**Sheets that contain nitrogen and their calculated mean nearest-neighbour distance, layer spacing and energy above the bulk**

The table below lists the mean nearest-neighbour distance, layer spacing and energy above the bulk of 13 sheets that contain nitrogen. All values were calculated with PBE+D3(BJ) in VASP 6.6.1.

```
crystal,form,mean nearest-neighbour distance (Å),layer spacing (Å),energy above the bulk (J/m²)
ZrHfI2N2,2 layers,2.45,10.4122,0.36
HfPbPN,2 layers,2.43,7.2889,0.73
TaIN,2 layers,2.36,11.4618,0.60
Hf2BrN2Cl,2 layers,2.34,9.4793,0.31
ZrTiI2N2,2 layers,2.34,9.1458,0.31
ZrHfN2Cl2,3 layers,2.33,9.1869,0.29
ZrTiN2Cl2,3 layers,2.21,7.9408,0.28
NbWN2Cl2,2 layers,2.18,5.5875,0.63
SiPbN2,3 layers,1.89,7.1883,0.61
BiAsN2F2,2 layers,1.83,6.1524,0.33
InPN2,2 layers,1.81,7.1967,0.39
GaB3AsN3,2 layers,1.57,6.7679,0.46
BNO2,2 layers,1.44,5.5595,0.26
```

Looking down the table, one sees that the layer spacing mostly follows the mean nearest-neighbour distance: crystals with a larger mean nearest-neighbour distance usually have a larger layer spacing. The trend does not hold for HfPbPN and ZrHfN2Cl2. Although HfPbPN has the larger mean nearest-neighbour distance of the two (2.43 Å against 2.33 Å), its layer spacing is smaller than that of ZrHfN2Cl2 (7.2889 Å against 9.1869 Å). If the table is split into the 3 crystals that contain iodine and the others, the mean layer spacing is 10.3399 Å for the first group and 7.2348 Å for the second.